Calculations with rSCAN, run in GPAW 26.7.0, provide the mean nearest-neighbour distances of the 10 crystals of the NiAs type in the table below. Unlike the other columns, the mean atomic mass comes from the formula alone, not from the calculations.

<table>
<tr><th>crystal</th><th>mean atomic mass (u)</th><th>mean nearest-neighbour distance (Å)</th></tr>
<tr><td>TiSb</td><td>84.81</td><td>2.80</td></tr>
<tr><td>NbS</td><td>62.48</td><td>2.52</td></tr>
<tr><td>HfS</td><td>105.28</td><td>2.61</td></tr>
<tr><td>PtBi</td><td>202.03</td><td>2.83</td></tr>
<tr><td>AlAs</td><td>50.95</td><td>2.62</td></tr>
<tr><td>PdBi</td><td>157.70</td><td>2.85</td></tr>
<tr><td>PdSb</td><td>114.09</td><td>2.76</td></tr>
<tr><td>GaN</td><td>41.87</td><td>2.13</td></tr>
<tr><td>AlN</td><td>20.49</td><td>2.06</td></tr>
<tr><td>TiS</td><td>39.96</td><td>2.47</td></tr>
</table>

Of all entries, PdBi has the largest mean nearest-neighbour distance, at 2.85 Å, and AlN the smallest mean nearest-neighbour distance, at 2.06 Å. When we move to crystals whose mean atomic mass is higher, the mean nearest-neighbour distance mostly becomes larger too. Compare NbS with AlAs: the mean atomic mass is 62.48 u for NbS and 50.95 u for AlAs, while the mean nearest-neighbour distance is 2.52 Å and 2.62 Å. So the crystal with the higher mean atomic mass here has the smaller mean nearest-neighbour distance.